The table lists density of states near the Fermi level and change in volume per atom for 17 point defects in crystals that contain bismuth, all calculated with PBEsol in VASP.

| crystal | crystal structure | defect | DOS within 0.4 eV of the Fermi level (states/eV per atom) | change in volume (%) |
|---|---|---|---|---|
| LaTi2BiO6 | R32 | Cl-doped, cell of 30 atoms | 0.44 | 5.13 |
| Au2Bi | cubic Laves | 25% Cd | 0.33 | 2.93 |
| Mg3Bi | Cu3Au type | 12.5% Cd | 0.39 | -1.44 |
| MgBi | WC type | Au-doped, +1% biaxial strain in the (0001) plane, cell of 36 atoms | 0.52 | -0.80 |
| Ba2Ag2BiP | P-6m2 | 25% Cs | 0.20 | 5.51 |
| Cu3Au3Sn5Bi | P3m1 | 11.1% Ag | 0.36 | 0.04 |
| Bi | R-3m | 12.5% Pb | 0.46 | -3.71 |
| InBi | P4/nmm | 12.5% Ge | 0.36 | -1.07 |
| NiBi | NiAs type | 6.25% Sb | 0.61 | -0.74 |
| Ga4BiAs3 | Pmm2 | 16.7% Si | 0.15 | -1.01 |
| PtBiSb | R3 | 25% In | 0.44 | -0.97 |
| GaInBi2 | P-4m2 | 12.5% Zn | 0.39 | -0.40 |
| LuBi | rock salt | 6.25% Si | 0.18 | -1.29 |
| CaPbBi2 | P4/mmm | 25% Ag | 0.47 | -3.31 |
| PtBiTe | P2_13 | 25% W | 0.66 | -1.84 |
| BiSbTe3 | C2/m | 8.33% P | 0.34 | -3.56 |
| NiAuSn6Bi2 | C2 | 16.7% In | 0.45 | -0.55 |

No clear relation between density of states near the Fermi level and change in volume per atom was found in this table. In change in volume per atom, the table spanned -3.71 % (Bi with 12.5% Pb) to 5.51 % (Ba2Ag2BiP with 25% Cs).